## Calculated maximum gap near the Fermi level and maximum atomic spin moment of point defects in crystals that contain zinc

Below are 9 point defects in crystals that contain zinc with their maximum gap near the Fermi level and maximum atomic spin moment. I computed every value in VASP at the HSE06 level. The structures used here had already been relaxed with r2SCAN.

| crystal | crystal structure | defect | max. gap near the Fermi level (eV) | max. spin moment of an atom (μB) |
|---|---|---|---|---|
| Cu2ZnSnSe4 | I-4 | 20% Cr | 0.5 | 3.088 |
| MgZnCd2Te4 | Amm2 | Bi-doped, cell of 32 atoms | 0.8 | 0.261 |
| ZnCd2Se2S | Cm | 16.7% Cu | 1.0 | 0.389 |
| ZnS | zinc blende | Cr-doped, cell of 32 atoms | 1.2 | 3.606 |
| Mg2ZnCd2S5 | Imm2 | As-doped, cell of 30 atoms | 1.3 | 0.306 |
| ZnSnO3 | R32 | Sn vacancy, cell of 39 atoms | 1.7 | 0.533 |
| MgZn2Se3 | P3m1 | Mg vacancy, cell of 23 atoms | 2.0 | 0.291 |
| ZnGa2O4 | spinel | Zn vacancy, cell of 27 atoms | 2.3 | 0.440 |
| ZnAl2O4 | spinel | Ni-doped, cell of 56 atoms | 2.4 | 0.980 |

The maximum atomic spin moment ranges from 0.261 μB for Bi-doped MgZnCd2Te4 up to 3.606 μB for Cr-doped ZnS. The maximum atomic spin moment and the maximum gap near the Fermi level do not follow each other in any clear way here. For the 3 crystals that contain magnesium, the maximum atomic spin moment averages 0.286 μB, against 1.506 μB for the remaining ones.